# The minimum direct gaps of crystals that contain oxygen

I used Quantum ESPRESSO with WC to calculate the minimum direct gaps for 13 crystals that contain oxygen. The table gives the values I obtained. The atomic positions and cell shapes come from a relaxation that I had done before with PBEsol. I added the mean atomic mass for comparison. It is taken from the formula and is not an output of the calculations.

| crystal | structure | mean atomic mass (u) | minimum direct gap (eV) |
|---|---|---|---|
| GaInCdO4 | R3m | 51.56 | 0.6 |
| SrSnCO | P3m1 | 58.59 | 0.7 |
| Nb2O5 | I4/mmm | 37.97 | 1.0 |
| Ta2O5 | I4/mmm | 63.13 | 1.7 |
| RbLaAu4O8 | I-4 | 81.45 | 1.7 |
| SrTi2PbO6 | I-42m | 48.65 | 2.0 |
| TaSbO4 | Pmn2_1 | 61.12 | 2.2 |
| ZrTi3O8 | C222 | 30.23 | 2.3 |
| KO | P-62m | 27.55 | 2.3 |
| Ca2HfSnO6 | Amm2 | 47.34 | 3.3 |
| SrHf2PbO6 | I-42m | 74.78 | 3.4 |
| KLaHf2O6 | Amm2 | 63.10 | 3.7 |
| HfO2 | rutile | 70.16 | 4.0 |

For these crystals, knowing the minimum direct gap does not tell me much about the mean atomic mass. If I only take the 4 crystals that contain hafnium, the mean minimum direct gap is 3.6 eV. The other crystals give a mean of 1.6 eV. Of all the crystals in the table, HfO2 has the largest minimum direct gap (4.0 eV) and GaInCdO4 the smallest (0.6 eV).